Below are volume per atom and elastic constant C11 for 9 crystals of three elements. Every value is a calculated result. The calculations used PET-MAD-S 1.6 and were run in UPET 0.3.1.

```
crystal           structure  volume per atom (Å³)  C11 (GPa)
SiGe2Pb                 R3m                  26.5      92.50
Ga3Pt2Sn                R3m                  18.7     127.66
Si2SnC                 P31m                  17.2     207.37
PbTiO3     cubic perovskite                  12.2     294.53
Na3LiI4                R-3m                  31.5      32.90
La3Pt3Sb4             I-43d                  25.2     107.35
Ti2NbN3              I4/mmm                  10.0     427.54
Tl3SbS4               I-43m                  29.1      42.43
SiGe4Sn3              P-43m                  26.9      82.57
```

Of all crystals in the table, Ti2NbN3 has the highest elastic constant C11, with 427.54 GPa. Na3LiI4 has the lowest, with 32.90 GPa. The order by elastic constant C11 is the exact reverse of the order by volume per atom.